**Crystals of four elements: minimum direct gap and effective electron mass**

Calculated minimum direct gap and effective electron mass are tabulated for 12 crystals of four elements. Calculations were done with r2SCAN in VASP 6.6.1.

```
crystal	structure	minimum direct gap (eV)	electron mass (mₑ)
Zn5HgTe3S3	P3m1	0.5	0.132
Zn4CdSe2S3	R3m	1.8	0.164
Pb4Te2SeS	P4/mmm	0.3	0.181
Cd5PbSe4S2	Cm	1.7	0.221
Ba2TiPbO6	Pmm2	1.1	0.288
HfSiSn2O8	P2	3.3	0.345
Li2NbSbO6	P4/m	3.1	0.369
Ba3Zr2HfO9	Cmmm	4.0	0.517
KSi2BO6	P2_12_12_1	6.2	0.521
KNa2InF6	Fm-3m	5.5	0.606
ZrSi2GeO8	C2	5.3	0.625
BaSrTi2O6	I4mm	2.2	0.642
```

A tendency is seen: as the minimum direct gap rises, the effective electron mass mostly rises with it. Compare Ba3Zr2HfO9 (minimum direct gap 4.0 eV, effective electron mass 0.517 mₑ) with BaSrTi2O6 (minimum direct gap 2.2 eV, effective electron mass 0.642 mₑ). Ba3Zr2HfO9 has the larger minimum direct gap, yet the smaller effective electron mass.